# Table of density, maximum atomic spin moment and lattice parameter a for crystals of space group P-43m

The table lists the density, maximum atomic spin moment and lattice parameter a of 8 crystals of space group P-43m, calculated with r2SCAN in the unnamed plane-wave code. The mean atomic mass is not a calculated result but follows from the formula.

| crystal | density (g/cm³) | max. spin moment of an atom (μB) | mean atomic mass (u) | a (Å) |
|---|---|---|---|---|
| Li3CrS4 | 1.630 | 1.06 | 25.13 | 5.90 |
| FeCu3S4 | 4.114 | 2.94 | 46.84 | 5.33 |
| Mn3CdTe4 | 4.959 | 4.61 | 98.45 | 6.41 |
| LaGd3Pt4Bi4 | 11.785 | 7.04 | 185.58 | 6.80 |
| MnCd3Te4 | 5.457 | 4.53 | 112.82 | 6.50 |
| La3GdPt4Bi4 | 11.107 | 7.05 | 182.52 | 6.89 |
| FeCu3Se4 | 5.528 | 3.14 | 70.30 | 5.53 |
| Fe7RhRe4Si4 | 11.536 | 1.70 | 84.44 | 5.79 |

The largest maximum atomic spin moment in the table belongs to La3GdPt4Bi4 (7.05 μB), the smallest to Li3CrS4 (1.06 μB). In this table, maximum atomic spin moment and mean atomic mass tend to rise together. Against this tendency, FeCu3S4 combines a larger maximum atomic spin moment than Fe7RhRe4Si4 (2.94 μB against 1.70 μB) with a mean atomic mass that is lower (46.84 u against 84.44 u). The mean maximum atomic spin moment is 2.59 μB among the 3 crystals that contain iron and 4.86 μB among the others.